This entry covers 11 point defects in crystals that contain zinc. Their substitution energy and maximum gap near the Fermi level were calculated with r2SCAN, using the unnamed plane-wave code.

```
crystal     crystal structure                      defect  substitution energy (eV)  max. gap near the Fermi level (eV)
ZnSiN2                  I-42d  In-doped, cell of 32 atoms                      3.17                               3.220
Mg3Zn2O5               I4/mmm  In-doped, cell of 50 atoms                      5.02                               2.416
ZnS               zinc blende  Ag-doped, cell of 54 atoms                      2.69                               2.409
ZnAg2I4                Pmn2_1  Hg-doped, cell of 28 atoms                      1.04                               2.087
ZnTe                 wurtzite  Ag-doped, cell of 36 atoms                      1.44                               1.689
MgZnO2                 Pmc2_1  Ag-doped, cell of 32 atoms                      6.71                               1.688
ZnCdSi2As4                I-4  Ag-doped, cell of 40 atoms                      1.27                               1.157
Ba3ZnN2O               P4/mmm   P-doped, cell of 28 atoms                     -0.42                               0.977
ZnHgS2                 P6_3mc  Br-doped, cell of 32 atoms                      0.87                               0.694
CaMgZn4As4               P2/m  Na-doped, cell of 40 atoms                      1.85                               0.620
Cu2ZnSnS4               I-42m  Zr-doped, cell of 32 atoms                     -3.05                               0.577
```

Sorting by maximum gap near the Fermi level roughly sorts by substitution energy in the same direction. The match is not exact. Compare Ag-doped ZnS with Ag-doped MgZnO2. The maximum gap near the Fermi level of Ag-doped ZnS is larger, at 2.409 eV versus 1.688 eV. Its substitution energy, at 2.69 eV versus 6.71 eV, is lower all the same. Likewise, Hg-doped ZnAg2I4 has a larger maximum gap near the Fermi level than Na-doped CaMgZn4As4, at 2.087 eV compared with 0.620 eV. Its substitution energy of 1.04 eV is nevertheless lower than the 1.85 eV of Na-doped CaMgZn4As4.

All defects here carry no charge. Atoms are exchanged with the pure elements in computing their energies.